# Oxygen vacancies, calculated defect formation energy and gap between filled and empty levels

Calculations with PBEsol in Quantum ESPRESSO 7.5 were performed for 9 oxygen vacancies, and the resulting defect formation energy and gap between filled and empty levels are collected in the table below.

```
crystal,crystal structure,defect,defect formation energy (eV),gap between filled and empty levels (eV)
AlGa3GeO8,Cm,"O vacancy (site 4 of 8), cell of 25 atoms",4.2,2.498
MgSiO3,C2/m,"O vacancy (next to 1 Mg and 2 Si), cell of 29 atoms",6.6,2.397
MgAlGaO4,R3m,"O vacancy (next to 3 Ga), cell of 27 atoms",3.4,2.216
Mg2ZnO3,I4/mmm,"O vacancy (next to 5 Mg and 1 Zn), +0.75% biaxial strain in the (001) plane, cell of 29 atoms",6.0,2.173
HfSnO4,Cmmm,"O vacancy (next to 2 Hf and 1 Sn), +3% biaxial strain in the (001) plane, cell of 23 atoms",4.8,1.978
AlInCu2O4,P-3m1,"O vacancy (next to 1 Cu), cell of 31 atoms",3.8,1.378
GeSnO4,Pmn2_1,"O vacancy (next to 2 Ge and 1 Sn), cell of 23 atoms",4.3,0.825
TiSi3O8,Cmmm,"O vacancy (site 3 of 3), cell of 23 atoms",6.1,0.293
ZrTi3O8,Cm,"O vacancy (site 2 of 8), cell of 35 atoms",5.7,0.000
```

The smallest gap between filled and empty levels is obtained for the O vacancy in ZrTi3O8, with 0.000 eV, and the largest for the O vacancy in AlGa3GeO8, with 2.498 eV. No clear relation between the defect formation energy and the gap between filled and empty levels is seen in this table. Averaged over the 3 crystals that contain magnesium, the gap between filled and empty levels is 2.262 eV, and averaged over the others, 1.162 eV. All defects were treated as neutral. Their energies are given for atoms exchanged with the pure elements.